Debye temperature, density and shear modulus for a set of crystals that contain sulfur: calculated values

The table below lists the Debye temperature, density and shear modulus of 7 crystals that contain sulfur, calculated with PET-OMat-S in UPET 0.3.1.

| crystal | structure | elastic Debye temperature (K) | density (g/cm³) | shear modulus (GPa) |
|---|---|---|---|---|
| WSBr | F-43m | 228 | 7.6 | 27.9 |
| Sn2Pb3Se3S2 | Cm | 166 | 6.8 | 15.7 |
| CdS | rock salt | 287 | 5.8 | 32.7 |
| Zn2Cd6Se5S3 | Cm | 211 | 5.0 | 17.9 |
| Zn2Cd3TeS4 | I-4m2 | 230 | 4.7 | 19.4 |
| Ge4SeS3 | Pm-3m | 322 | 4.6 | 33.2 |
| ScMn3S4 | Pm-3m | 419 | 4.1 | 43.8 |

Of the crystals in the table, ScMn3S4 has the highest shear modulus at 43.8 GPa, and Sn2Pb3Se3S2 the lowest at 15.7 GPa. A higher shear modulus mostly goes together with a higher Debye temperature in this table. One departure from the trend concerns WSBr and Zn2Cd3TeS4. With a shear modulus of 27.9 GPa, WSBr lies above Zn2Cd3TeS4 at 19.4 GPa, but its Debye temperature, 228 K, is lower than that of Zn2Cd3TeS4, 230 K. For the 3 crystals that contain selenium, the shear modulus averages 22.3 GPa. The corresponding figure for the other crystals is 30.9 GPa.

Whether all of these crystals can actually be prepared is not determined by the calculations, and several of them exist only on paper.